### Calculated bulk modulus, elastic constant C11 and maximum zone-centre phonon frequency without LO shift for crystals of two elements

The table below lists the bulk modulus, elastic constant C11 and maximum zone-centre phonon frequency without LO shift of 16 crystals of two elements, calculated with PBEsol in the unnamed code. The mean atomic mass needs no calculation of this kind, since it follows from the formula of each crystal.

<table>
<tr><th>crystal</th><th>structure</th><th>bulk modulus (GPa)</th><th>C11 (GPa)</th><th>max. phonon at Γ, no LO shift (cm⁻¹)</th><th>mean atomic mass (u)</th></tr>
<tr><td>MgBe3</td><td>P-6m2</td><td>80</td><td>156.79</td><td>615</td><td>12.84</td></tr>
<tr><td>MgS</td><td>rock salt</td><td>78</td><td>152.67</td><td>243</td><td>28.18</td></tr>
<tr><td>MgTi</td><td>CsCl type</td><td>75</td><td>85.73</td><td>299</td><td>36.09</td></tr>
<tr><td>NaNi2</td><td>cubic Laves</td><td>99</td><td>166.13</td><td>300</td><td>46.79</td></tr>
<tr><td>V7Co</td><td>I4/mmm</td><td>211</td><td>296.36</td><td>314</td><td>51.94</td></tr>
<tr><td>CrNi4</td><td>I4/m</td><td>252</td><td>380.60</td><td>292</td><td>57.35</td></tr>
<tr><td>RuSi</td><td>P2_13</td><td>230</td><td>329.20</td><td>445</td><td>64.58</td></tr>
<tr><td>NaIn</td><td>Fd-3m</td><td>26</td><td>34.60</td><td>174</td><td>68.91</td></tr>
<tr><td>BaCl2</td><td>P-62m</td><td>38</td><td>60.07</td><td>220</td><td>69.41</td></tr>
<tr><td>ScRu</td><td>CsCl type</td><td>156</td><td>261.53</td><td>218</td><td>73.01</td></tr>
<tr><td>Zr3Al</td><td>Pm-3n</td><td>106</td><td>189.60</td><td>252</td><td>75.16</td></tr>
<tr><td>NiPd3</td><td>Cu3Au type</td><td>205</td><td>262.44</td><td>242</td><td>94.49</td></tr>
<tr><td>NiSn2</td><td>P-3m1</td><td>78</td><td>99.76</td><td>205</td><td>98.70</td></tr>
<tr><td>Ge11Pb3</td><td>R3m</td><td>53</td><td>92.63</td><td>259</td><td>101.47</td></tr>
<tr><td>Pd8Mo</td><td>I4/mmm</td><td>218</td><td>342.52</td><td>220</td><td>105.26</td></tr>
<tr><td>Nb4W5</td><td>P-3m1</td><td>256</td><td>385.39</td><td>245</td><td>143.42</td></tr>
</table>

As a rule, a higher bulk modulus goes with a higher elastic constant C11 in this table, with some exceptions. MgTi and Ge11Pb3 go against this. The bulk modulus of MgTi is higher (75 GPa against 53 GPa), but its elastic constant C11 is lower than that of Ge11Pb3 (85.73 GPa against 92.63 GPa). Of all the crystals here, Nb4W5 has the highest elastic constant C11 (385.39 GPa), while NaIn has the lowest (34.60 GPa).